**Crystals that contain magnesium: maximum atomic spin moment and band gap**

The table lists 10 crystals that contain magnesium together with their maximum atomic spin moment and band gap, calculated with HSE06 in the unnamed plane-wave code. The structures used here are those obtained earlier by relaxation with PBE.

| crystal | max. spin moment of an atom (μB) | band gap (eV) |
|---|---|---|
| Mg3Cu2O5 (Immm) | 0.7 | 0.00 |
| MgNiPd2O4 (C2/m) | 0.8 | 0.00 |
| Mg2ZnCuO4 (Amm2) | 0.6 | 0.00 |
| MgMnSe2 (Fd-3m) | 4.5 | 2.08 |
| MgCoO2 (Pmn2_1) | 2.5 | 2.67 |
| MgCoO2 (Cm) | 2.5 | 2.71 |
| MgMnSe2 (P-4m2) | 4.4 | 3.41 |
| Li2MgMn3O8 (R-3m) | 2.7 | 3.42 |
| K2MgFeF6 (C2/m) | 3.5 | 3.88 |
| MgMnS2 (P-4m2) | 4.2 | 3.97 |

With almost equal band gap, at 3.41 eV for MgMnSe2 (P-4m2) and 3.42 eV for Li2MgMn3O8, the two crystals differ distinctly in maximum atomic spin moment, at 4.4 μB and 2.7 μB respectively. Crystals with a larger band gap tend to have a larger maximum atomic spin moment as well.

An exception is Li2MgMn3O8 compared with MgMnSe2 (Fd-3m). Although Li2MgMn3O8 has the larger band gap, 3.42 eV against 2.08 eV, its maximum atomic spin moment of 2.7 μB is smaller than the 4.5 μB of MgMnSe2 (Fd-3m). Likewise, K2MgFeF6 has a larger band gap than MgMnSe2 (P-4m2), at 3.88 eV compared with 3.41 eV, but the maximum atomic spin moment of K2MgFeF6 (3.5 μB) is smaller than that of MgMnSe2 (P-4m2) (4.4 μB). Averaged over the 6 crystals that contain oxygen, the band gap is 1.47 eV, compared with 3.33 eV for the others.